Here we collect the volume per atom, Fermi velocity and density of 10 crystals that contain gold. The values come from calculations with PBE+rVV10L, run in VASP. The mean atomic mass is not a calculated result. It follows from the formula.

| crystal | volume per atom (Å³) | mean Fermi velocity (×10⁵ m/s) | mean atomic mass (u) | density (g/cm³) |
|---|---|---|---|---|
| AuPt (CsCl type) | 16.550 | 4.33 | 196.0 | 19.668 |
| AuPt (WC type) | 16.534 | 6.86 | 196.0 | 19.688 |
| AuPt (R-3m) | 16.463 | 6.24 | 196.0 | 19.772 |
| Hf2Au (I4/mmm) | 20.325 | 4.89 | 184.7 | 15.086 |
| AuSn (NiAs type) | 23.307 | 11.39 | 157.8 | 11.245 |
| InAu (WC type) | 22.978 | 10.39 | 155.9 | 11.266 |
| AgAu (NiAs type) | 20.946 | 8.06 | 152.4 | 12.083 |
| AuSn3 (Cu3Au type) | 24.527 | 9.06 | 138.3 | 9.362 |
| AuPd3 (Cu3Au type) | 15.672 | 2.88 | 129.1 | 13.675 |
| Cu3Au (Cu3Au type) | 13.309 | 8.54 | 96.9 | 12.090 |

AuSn has the highest Fermi velocity in the table, 11.39 ×10⁵ m/s. AuPd3 has the lowest, 2.88 ×10⁵ m/s. In most cases, a higher Fermi velocity comes with a lower density. AuPt (WC type) and AuPd3 go against this trend. AuPt (WC type) has the higher Fermi velocity of the two, 6.86 ×10⁵ m/s against 2.88 ×10⁵ m/s. Yet its density is higher: 19.688 g/cm³ against 13.675 g/cm³.